Crystals of space group P4/nmm: minimum optical phonon frequency, elastic constant C13 and elastic constant C33

Using PET-OMAD-S as implemented in UPET, we obtain the minimum optical phonon frequency, elastic constant C13 and elastic constant C33 of 12 crystals of space group P4/nmm, shown in the table.

```
crystal   min. optical phonon at Γ (cm⁻¹)  C13 (GPa)  C33 (GPa)
HfTiN2                                110      92.18      500.5
TaWN                                  108     190.26      561.9
HfSiO                                 101      83.41      438.9
HfSiS                                  98      78.58      234.9
V2Pd                                   91     163.43      233.7
HfSiSe                                 91      77.95      148.2
NbAlN                                  85      78.17      178.0
BaGa2                                  64      16.56       34.4
LiZn2Al2                               53      38.56      129.5
CuAgSe                                 46      73.85      134.4
PdIrGe                                 33     165.06      305.0
WS3                                   -97       8.54       10.2
```

The minimum optical phonon frequency mostly increases along with the elastic constant C33: a higher elastic constant C33 usually comes with a higher minimum optical phonon frequency. PdIrGe departs from this trend: its elastic constant C33 is higher than that of HfSiSe (305.0 GPa against 148.2 GPa), yet its minimum optical phonon frequency is lower (33 cm⁻¹ against 91 cm⁻¹). CuAgSe and BaGa2 form a further counterexample. Although CuAgSe has the higher elastic constant C33 (134.4 GPa versus 34.4 GPa), it has a lower minimum optical phonon frequency, with 46 cm⁻¹ against 64 cm⁻¹ for BaGa2. Moving one element down its group gives the series HfSiO 101 cm⁻¹, HfSiS 98 cm⁻¹, HfSiSe 91 cm⁻¹, and the minimum optical phonon frequency drops at each step. A negative frequency in this table stands for an imaginary mode and indicates that the crystal is not stable in the structure considered.